This section reports calculated Poisson's ratio, formation energy and longitudinal speed of sound for 15 crystals that contain aluminium. All values come from SevenNet-l3i5+D3(BJ) calculations carried out in SevenNet 0.13.0.

| crystal | structure | Poisson's ratio | formation energy (eV/atom) | longitudinal speed of sound (km/s) |
|---|---|---|---|---|
| Ca2TaAlO6 | P4/mmm | 0.26 | -3.0811 | 7.6 |
| RbHf2AlO6 | P4/mmm | 0.27 | -2.9580 | 6.3 |
| AlIn3O6 | R3 | 0.31 | -1.9699 | 6.4 |
| Al2GaBi3 | Imm2 | 0.40 | 0.1397 | 2.9 |
| Mg2AlGa3O8 | R-3m | 0.31 | -2.4194 | 7.6 |
| ScAl2InO6 | R3 | 0.27 | -2.8228 | 7.8 |
| LuAlGa2S6 | R3 | 0.36 | -1.1230 | 5.2 |
| AlGaIn2O6 | Cm | 0.36 | -1.9693 | 6.2 |
| ScAl2GaN4 | P4mm | 0.24 | -1.2038 | 9.1 |
| AlInO3 | Cm | 0.27 | -2.2091 | 5.9 |
| Y2AlGa3In2O12 | R3 | 0.32 | -2.3304 | 6.6 |
| AlGaIn2Sb4 | Cm | 0.35 | -0.0596 | 3.4 |
| Al4GeO8 | C2/m | 0.27 | -2.7699 | 8.7 |
| AlGa4As4P | Cm | 0.31 | -0.3610 | 4.8 |
| Sc4AlN5 | I4/mmm | 0.22 | -1.9036 | 9.9 |

Of the crystals listed, Al2GaBi3 has the highest Poisson's ratio, at 0.40, and Sc4AlN5 the lowest Poisson's ratio, at 0.22. Crystals with a higher longitudinal speed of sound tend, on the whole, to have a lower Poisson's ratio. One departure from the trend involves Y2AlGa3In2O12 and AlInO3. The longitudinal speed of sound is 6.6 km/s for Y2AlGa3In2O12 and 5.9 km/s for AlInO3, whereas the Poisson's ratio is 0.32 and 0.27 respectively, so the Poisson's ratio of Y2AlGa3In2O12 is higher despite its higher longitudinal speed of sound. Another exception is found in Mg2AlGa3O8 and RbHf2AlO6. Although Mg2AlGa3O8 has the higher longitudinal speed of sound, at 7.6 km/s compared with 6.3 km/s, its Poisson's ratio is higher, being 0.31 against 0.27 for RbHf2AlO6.